# Calculated band gaps of crystals that contain bromine

For 11 crystals that contain bromine, the band gaps were calculated with WC using FLEUR MaX-R8.1, and the results are collected in the table below. All structures were first relaxed with LDA and then used unchanged in the calculations. The calculations do not produce the mean atomic mass, which is determined by the formula of each crystal.

\begin{tabular}{lrr}
\hline
crystal & mean atomic mass (u) & band gap (eV) \\
\hline
CsBa2PBr2 (P-6m2) & 99.7 & 1.2 \\
Na4BrCl3 (Pmmm) & 34.8 & 3.6 \\
Rb4BrCl3 (Pmmm) & 66.0 & 4.7 \\
Tl4BrCl3 (Pmmm) & 125.5 & 1.4 \\
Cs4BrCl3 (Pmmm) & 89.7 & 4.7 \\
NaYAsBr (R3m) & 66.7 & 1.9 \\
CsPbIBr2 (P4/mmm) & 125.4 & 1.0 \\
CsPbBr2Cl (P4/mmm) & 107.1 & 1.2 \\
CsPbBr2F (P4/mmm) & 103.8 & 1.5 \\
K4BrCl3 (Pmmm) & 42.8 & 4.7 \\
RbBr (CsCl type) & 82.7 & 4.3 \\
\hline
\end{tabular}

As a rule, though not in every case, the band gap is smaller where the mean atomic mass is higher. Compare Cs4BrCl3 with Na4BrCl3: the former has the higher mean atomic mass, at 89.7 u against 34.8 u, but its band gap of 4.7 eV is larger than the 3.6 eV of Na4BrCl3.

Although the mean atomic mass of Rb4BrCl3 (66.0 u) is close to that of NaYAsBr (66.7 u), their band gap differs markedly: 4.7 eV against 1.9 eV. For the 3 entries that contain lead, the mean band gap comes to 1.2 eV. For all other entries it is 3.3 eV.